A table of crystals of four elements and their Young's modulus and maximum zone-centre phonon frequency without LO shift

For a first look at crystals of four elements, the table shows the Young's modulus and maximum zone-centre phonon frequency without LO shift of 18 of them, as calculated with PET-OMat-S+D3(BJ) in UPET 0.3.1. Unlike the other columns, the mean atomic mass is not calculated from the crystal structure but from the formula alone.

| crystal | Young's modulus (GPa) | max. phonon at Γ, no LO shift (cm⁻¹) | mean atomic mass (u) |
|---|---|---|---|
| ScSb3Te4Se2 (Pm) | 50.7 | 222.2 | 107.86 |
| Zr2BrN2Cl (Pmm2) | 73.2 | 646.1 | 54.30 |
| ZrTiCo2As2 (P-4m2) | 233.9 | 303.8 | 67.80 |
| Ga3In2AsP4 (Imm2) | 96.1 | 360.2 | 63.76 |
| Mo2TeSe2S (Pm) | 87.6 | 429.1 | 84.92 |
| Sb6Te4Se3S2 (Cm) | 42.7 | 201.2 | 102.80 |
| Re3Te2Se2Br (P-1) | 42.6 | 273.3 | 131.46 |
| ZrHf3Se3S5 (Cm) | 66.0 | 324.7 | 85.33 |
| AlIn2As2P (I-4m2) | 77.8 | 356.2 | 72.91 |
| Ga8Te2Se3S3 (Cm) | 40.3 | 310.5 | 71.63 |
| Zn5Te2SeS2 (Imm2) | 69.2 | 293.9 | 72.52 |
| Y2Sc2InN5 (C2/m) | 280.4 | 588.9 | 45.26 |
| W3MoTe4Se4 (Pmm2) | 81.0 | 310.8 | 122.81 |
| HfSn3Se5S3 (Pm) | 45.5 | 310.4 | 85.47 |
| Cs3La3Si2Cl4 (Cc) | 19.6 | 303.6 | 84.45 |
| ZnHg4Se3S2 (Imm2) | 41.5 | 293.5 | 116.88 |
| Hf2Sn2Se5S3 (Cm) | 53.2 | 310.2 | 90.45 |
| Mn2Cd4Te3Se3 (Pm) | 32.7 | 215.5 | 98.27 |

- Of all the crystals in the table, Y2Sc2InN5 has the highest Young's modulus, 280.4 GPa, and Cs3La3Si2Cl4 has the lowest, 19.6 GPa.
- As a general tendency, the maximum zone-centre phonon frequency without LO shift is higher where the Young's modulus is higher.
- ScSb3Te4Se2 and Ga8Te2Se3S3 go against this. With 50.7 GPa, ScSb3Te4Se2 has the higher Young's modulus (for Ga8Te2Se3S3 it is 40.3 GPa), but the maximum zone-centre phonon frequency without LO shift of ScSb3Te4Se2, 222.2 cm⁻¹, is lower than that of Ga8Te2Se3S3, 310.5 cm⁻¹.